### Selected crystals of space group Cmc2_1 and their calculated band gap, lattice parameter c and density

This table gives calculated values of the band gap, lattice parameter c and density for 7 crystals of space group Cmc2_1. The calculations used PBEsol+D3 and were carried out in SIESTA.

```
crystal  band gap (eV)  c (Å)  density (g/cm³)
Na2SiO3           4.03  4.770             2.68
Si2N2O            5.30  4.833             2.85
Mg2CdS3           2.68  6.518             3.07
CsKS3             1.28  7.407             3.19
AlIn2N3           0.75  5.511             6.07
Zn2CdO3           0.36  5.291             6.22
Cs2PbO3           1.51  6.053             6.69
```

The band gap ranges from 0.36 eV for Zn2CdO3 to 5.30 eV for Si2N2O. In general, the band gap tends to be smaller where the density is higher. One deviation concerns Cs2PbO3 and AlIn2N3. The density is higher for Cs2PbO3, at 6.69 g/cm³ against 6.07 g/cm³, but the band gap of Cs2PbO3, 1.51 eV, is larger than that of AlIn2N3, 0.75 eV.